Below are 12 crystals that contain zirconium. The columns give their formation energy, volume per atom and density. These values come from PBEsol calculations in VASP 6.6.1. Unlike the other values, the mean atomic mass is not computed. It comes from the formula alone.

```
crystal            formation energy (eV/atom)  volume per atom (Å³)  mean atomic mass (u)  density (g/cm³)
ZrTaF6 (Fm-3m)                        -2.8573                17.633                 48.27             4.55
ZrGe3O8 (P2/c)                        -2.0932                11.459                 36.43             5.28
CsZrCuN2 (P-4m2)                      -0.6454                19.368                 63.14             5.41
Zr2ZnAl2Ni (C2/m)                     -0.4374                16.479                 60.08             6.05
Zr3HfSe8 (P4/mmm)                     -1.0259                22.903                 90.33             6.55
Zr2HfSiO8 (I-4)                       -3.4018                10.550                 43.08             6.78
ZrNb3 (P2/m)                           0.0630                18.451                 92.49             8.32
ZrZnNi4 (F-43m)                       -0.4391                12.438                 65.23             8.71
ZrTaSiC (R3m)                         -0.6076                14.729                 78.07             8.80
Zr3Hf2TiN4 (Cm)                       -1.5474                13.501                 73.45             9.03
ZrCdBi2 (R-3m)                        -0.0709                27.226                155.40             9.48
ZrHfNi6 (P-6m2)                       -0.5230                12.495                 77.73            10.33
```

The density ranges from 4.55 g/cm³ to 10.33 g/cm³. The low end is ZrTaF6. The high end is ZrHfNi6. The density mostly grows with the mean atomic mass. A few crystals may break this pattern. Compare CsZrCuN2 with Zr2HfSiO8. The mean atomic mass is higher for CsZrCuN2, at 63.14 u against 43.08 u. The density of CsZrCuN2, 5.41 g/cm³, is nevertheless lower than that of Zr2HfSiO8, 6.78 g/cm³. The atoms of CsZrCuN2 are heavier than those of Zr2HfSiO8. Yet CsZrCuN2 is the less dense of the two. Its atoms take up more room, with 19.368 Å³ per atom against 10.550 Å³. Density is the mean atomic mass over the volume per atom. So the larger volume explains the result. Zr3HfSe8 and ZrZnNi4 likewise go against the tendency. The mean atomic mass of Zr3HfSe8 (90.33 u) is higher than that of ZrZnNi4 (65.23 u). Even so, the density of Zr3HfSe8 (6.55 g/cm³) is lower than that of ZrZnNi4 (8.71 g/cm³). The heavier atoms of Zr3HfSe8 would raise its density. The larger volume per atom lowers it more. That volume is 22.903 Å³, compared with 12.438 Å³ for ZrZnNi4. Since density is mean atomic mass over volume per atom, Zr3HfSe8 ends up less dense than ZrZnNi4. These results do not tell us whether every crystal here can be made. Some of them exist only on paper.